Calculations with LDA, run in the unnamed plane-wave code, provide the maximum atomic spin moment, lattice parameter a, density of states near the Fermi level and magnetocrystalline anisotropy per volume of the 6 crystals of space group P6_3/mmc in the table below.

| crystal | max. spin moment of an atom (μB) | a (Å) | DOS within 0.2 eV of the Fermi level (states/eV per atom) | magnetic anisotropy per volume, positive for an easy axis (MJ/m³) |
|---|---|---|---|---|
| Mn3Sn | 1.37 | 5.317 | 1.421 | −1.751 |
| Mn3Ge | 1.20 | 5.017 | 1.461 | −1.710 |
| MnCoGe | 2.21 | 3.975 | 0.818 | −0.193 |
| MnRuGe | 2.45 | 4.196 | 0.567 | −0.172 |
| MnNiGe | 2.31 | 3.957 | 0.647 | 0.298 |
| MnNiSi | 1.81 | 3.863 | 0.818 | 0.398 |

Crystals with a larger lattice parameter a mostly have a lower magnetocrystalline anisotropy per volume. MnRuGe runs against this tendency: its lattice parameter a is larger than that of MnCoGe (4.196 Å against 3.975 Å), yet its magnetocrystalline anisotropy per volume is higher (-0.172 MJ/m³ against -0.193 MJ/m³). The lowest magnetocrystalline anisotropy per volume belongs to Mn3Sn (-1.751 MJ/m³), the highest magnetocrystalline anisotropy per volume to MnNiSi (0.398 MJ/m³).